The following table holds calculated values of the Young's modulus, longitudinal speed of sound, degree of spin polarisation near the Fermi level and transverse speed of sound for 9 crystals that contain titanium. The calculations were done with PBEsol in the unnamed code.

```
crystal,structure,Young's modulus (GPa),longitudinal speed of sound (km/s),degree of spin polarisation (%),transverse speed of sound (km/s)
Ti3Ni2,P-3m1,91.78,5.6,10.6,2.38
TiAg3,P6_3/mmc,100.92,4.3,22.4,2.00
TiAl2Pt,Heusler,156.38,5.3,61.7,2.65
TiZn2,cubic Laves,181.88,5.6,24.7,3.26
Ti2VPt,Heusler,187.19,5.4,58.7,2.69
KBaTi2O6,Fm-3m,249.29,7.8,36.3,4.47
Ba2TiRuO6,P4/mmm,259.87,6.8,8.0,3.86
Ba2TiFeO6,P4/mmm,264.09,6.9,41.1,4.06
Hf2TiVN4,I4/mmm,417.54,6.9,29.6,4.05
```

In this table, the degree of spin polarisation near the Fermi level does not follow the transverse speed of sound in any clear way. The degree of spin polarisation near the Fermi level is highest for TiAl2Pt (61.7 %) and lowest for Ba2TiRuO6 (8.0 %).